This table contains calculated values of distance to the site's neighbours and change in volume per atom for 9 point defects in crystals that contain oxygen. The calculations used PET-OMat-S and were carried out in UPET 0.3.1.

```
crystal    crystal structure                      defect  mean distance to neighbours (Å)  change in volume (%)
Y2O3                    C2/m  Cl-doped, cell of 30 atoms                             2.75                  2.52
Cu2O                   Pn-3m  Pb-doped, cell of 24 atoms                             2.40                  5.79
HfSi2SnO8              I-4m2  Bi-doped, cell of 48 atoms                             2.36                  2.46
YAlO3                    R32                     16.7% N                             2.13                  2.50
MgAl2O4                 Cmcm  Zn-doped, cell of 70 atoms                             2.10                  1.24
Na2TaZnO4              P-6m2                       25% N                             2.06                 -5.27
K2Sn2O3                 R-3m  Ga-doped, cell of 28 atoms                             1.91                 -0.74
AlPO4                    I-4   B-doped, cell of 30 atoms                             1.47                 -8.62
SiGeO4                  P2_1   B-doped, cell of 24 atoms                             1.47                 -4.53
```

Of all entries, Pb-doped Cu2O has the largest change in volume per atom, 5.79 %, and B-doped AlPO4 the smallest, -8.62 %. The data show a tendency for a larger distance to the site's neighbours to go with a larger change in volume per atom. The tendency does not hold for Cl-doped Y2O3 compared with Pb-doped Cu2O. Although the distance to the site's neighbours of Cl-doped Y2O3 is larger (2.75 Å against 2.40 Å), its change in volume per atom, 2.52 %, is smaller than the 5.79 % of Pb-doped Cu2O. A close match in distance to the site's neighbours between Zn-doped MgAl2O4 and Na2TaZnO4 with 25% N (2.10 Å, 2.06 Å) is accompanied by a clear difference in change in volume per atom (1.24 %, -5.27 %).